For 6 crystals of space group Pmmn that contain antimony, the density and lattice parameter b were calculated with PET-OMat-S using UPET, and the results are gathered in the following table. It should be kept in mind that the mean atomic mass is determined by the formula and is not an outcome of the calculations.

| crystal | density (g/cm³) | mean atomic mass (u) | b (Å) |
|---|---|---|---|
| Ag3Sb | 9.33 | 111.3 | 6.0631 |
| InSb | 6.93 | 118.3 | 5.9344 |
| AlSb | 5.24 | 74.4 | 5.6742 |
| GaSb | 6.59 | 95.7 | 5.6542 |
| GaSbP2 | 5.33 | 63.4 | 5.4326 |
| Ni3Sb | 9.61 | 74.5 | 5.3243 |

Of all the crystals listed, Ag3Sb shows the largest lattice parameter b (6.0631 Å), while the smallest lattice parameter b belongs to Ni3Sb (5.3243 Å). As a rough tendency, rather than a strict rule, the mean atomic mass is higher for those crystals whose lattice parameter b is larger. The comparison between Ag3Sb and InSb does not fit this picture. The lattice parameter b of Ag3Sb is 6.0631 Å, larger than the 5.9344 Å of InSb, but the mean atomic mass of Ag3Sb is lower, at 111.3 u compared with 118.3 u. Along AlSb 5.6742 Å, GaSb 5.6542 Å, InSb 5.9344 Å, where the changing element moves down its group, the lattice parameter b goes up at some steps and down at others.